The density, Young's modulus and elastic constant C12 given here for 15 crystals of space group Fm-3m are results of PET-MAD-S 1.6 calculations carried out with UPET 0.3.1.

| crystal | density (g/cm³) | Young's modulus (GPa) | C12 (GPa) |
|---|---|---|---|
| Rb2WCl6 | 3.9 | 15.13 | 12.84 |
| Li3Hg | 5.4 | 19.54 | 26.92 |
| Rb2CaZnBr6 | 3.9 | 32.17 | 18.35 |
| Rb2PtI6 | 5.1 | 15.59 | 8.00 |
| Cs2CdPbI6 | 4.8 | 19.97 | 10.71 |
| Cs2CdPbH6 | 5.6 | 47.61 | 22.09 |
| K2AgWI6 | 5.0 | 20.40 | 16.26 |
| BaSrGe6 | 5.9 | 74.72 | 33.99 |
| SrGeF6 | 3.0 | 50.75 | 9.68 |
| Ba2MgWO6 | 7.2 | 205.22 | 85.17 |
| BaSrIn6 | 6.4 | 49.99 | 22.24 |
| Cs2RbBiH6 | 4.1 | 23.80 | 5.14 |
| AlIr7 | 20.2 | 400.25 | 181.80 |
| Ba2LaTaO6 | 7.0 | 136.47 | 57.17 |
| Ba2CaMoO6 | 5.7 | 167.04 | 54.49 |

Where the elastic constant C12 is higher, the density is usually higher too. This does not hold for Rb2CaZnBr6 and Rb2PtI6. The elastic constant C12 of Rb2CaZnBr6 is higher, 18.35 GPa against 8.00 GPa, while its density is lower, 3.9 g/cm³ against 5.1 g/cm³. AlIr7 has the highest density of the table, 20.2 g/cm³, and SrGeF6 the lowest, 3.0 g/cm³.